### Calculated volume per atom and density of crystals that contain tellurium

The following table reports calculated volume per atom and density for 10 crystals that contain tellurium. The calculations were made with MACE-MPA-0, and MACE was used throughout.

| crystal | volume per atom (Å³) | density (g/cm³) |
|---|---|---|
| MnCdTe2 (P4/mmm) | 26.974 | 6.50 |
| BaTiTeO2 (I4mm) | 19.124 | 5.99 |
| MgCdHgTe3 (Imm2) | 36.256 | 5.50 |
| Y2Te2O (P-6m2) | 27.803 | 5.36 |
| Zn2TeSe (Pmc2_1) | 26.666 | 5.25 |
| SrZrTeO2 (P4/mmm) | 21.499 | 5.23 |
| Zn4CdTeS4 (R3m) | 23.137 | 4.52 |
| Ti4TeO7 (Pmm2) | 14.104 | 4.23 |
| RbK3Te4Se (Ima2) | 45.369 | 3.22 |
| NaAlTeS (Pmm2) | 28.826 | 3.02 |

Of the crystals in the table, MnCdTe2 has the highest density, at 6.50 g/cm³, and NaAlTeS the lowest, at 3.02 g/cm³. No clear relation between the volume per atom and the density can be discerned in this table. In units of g/cm³, the density is 1.6605 times the mean atomic mass in u divided by the volume per atom in Å³.